The table below lists the net spin moment per atom and density of states near the Fermi level of 19 crystals that contain cobalt, calculated with PBE in SIESTA. Before these calculations, all structures were relaxed using PBEsol. Unlike the other columns, the mean atomic mass was not calculated. It is fixed by the formula of each crystal.

| crystal | net moment per atom (μB) | mean atomic mass (u) | DOS within 0.2 eV of the Fermi level (states/eV per atom) |
|---|---|---|---|
| La2AlCoO6 (P4/mmm) | 0.116 | 46 | 0.35 |
| CoNiSb2O6 (P4mm) | 0.121 | 46 | 0.46 |
| Mn2CoO3 (Immm) | 1.913 | 36 | 0.56 |
| Co5Si3Ge2 (P4/mmm) | 0.277 | 52 | 0.59 |
| MnCoB2 (P2_1/m) | 0.489 | 34 | 0.60 |
| Fe3Co2 (I4/mmm) | 2.304 | 57 | 0.62 |
| FeCoB2 (P2_1/m) | 0.265 | 34 | 0.62 |
| Mn2CoCuGe2 (P-6m2) | 0.949 | 63 | 0.67 |
| FeCo (CsCl type) | 2.259 | 57 | 0.67 |
| Fe2CoRh (Heusler) | 2.173 | 68 | 0.85 |
| CdCo4O5 (Cm) | 1.093 | 43 | 0.91 |
| AlFe2Co (P4/mmm) | 1.437 | 49 | 0.93 |
| LiTlCo2 (P6_3/mmc) | 0.687 | 82 | 1.03 |
| MnCoNi5Au (Pmmm) | 0.931 | 76 | 1.10 |
| MnFe5Co2Ni2 (P4/mmm) | 1.923 | 57 | 1.12 |
| Fe2CoNi (P4/mmm) | 1.980 | 57 | 1.15 |
| Co2Ni2Pd (R-3m) | 1.031 | 68 | 1.21 |
| CoNi4Ru3 (P2/m) | 0.389 | 75 | 1.45 |
| FeCoPd2 (Heusler) | 1.401 | 82 | 1.55 |

- On the whole, the mean atomic mass is higher where the density of states near the Fermi level is higher.
- The trend does not hold everywhere. Compare CdCo4O5 and Fe3Co2, with a density of states near the Fermi level of 0.91 states/eV per atom and 0.62 states/eV per atom respectively. Although CdCo4O5 has the higher density of states near the Fermi level, its mean atomic mass of 43 u is lower than the 57 u found for Fe3Co2.
- The 4 crystals that contain oxygen have a mean density of states near the Fermi level of 0.57 states/eV per atom, compared with 0.94 states/eV per atom for the others.
- FeCoPd2 has the highest density of states near the Fermi level in the table, at 1.55 states/eV per atom, whereas the lowest density of states near the Fermi level belongs to La2AlCoO6, at 0.35 states/eV per atom.